For 11 films that contain hafnium, the density of states near the Fermi level and work function were computed at the rev-vdW-DF2 level in CP2K 2026.2 and are listed here. All calculations started from structures that had been relaxed with r2SCAN.

```
crystal,crystal structure,film,DOS within 0.2 eV of the Fermi level (states/eV per atom),work function (eV)
HfTaNbC3(010),Imm2,9.0 Å,0.24,3.71
HfTiNbC3(110),I4mm,8.9 Å,0.24,4.25
ZrHf5N6(100),C2/m,20.3 Å,0.31,2.59
HfN(10-10),NiAs type,8.1 Å,0.35,3.80
Hf2TiCN2(11-20),P3m1,9.5 Å,0.39,3.54
HfTi4N4(001),I4/m,8.4 Å,0.47,3.11
Hf3N2(11-20),R-3m,9.6 Å,0.47,3.39
HfSi(001),Pnma,10.4 Å,0.62,4.28
Hf2SiC(100),Imm2,9.3 Å,0.73,4.10
HfTi3N2(010),Amm2,10.4 Å,0.76,3.67
Hf3Si2(101),P4/mbm,4.8 Å,0.89,3.98
```

In this table, the density of states near the Fermi level and the work function showed no clear relation to each other. Averaged over the 6 crystals that contain nitrogen, the work function was 3.35 eV. For the remaining crystals the mean was 4.06 eV.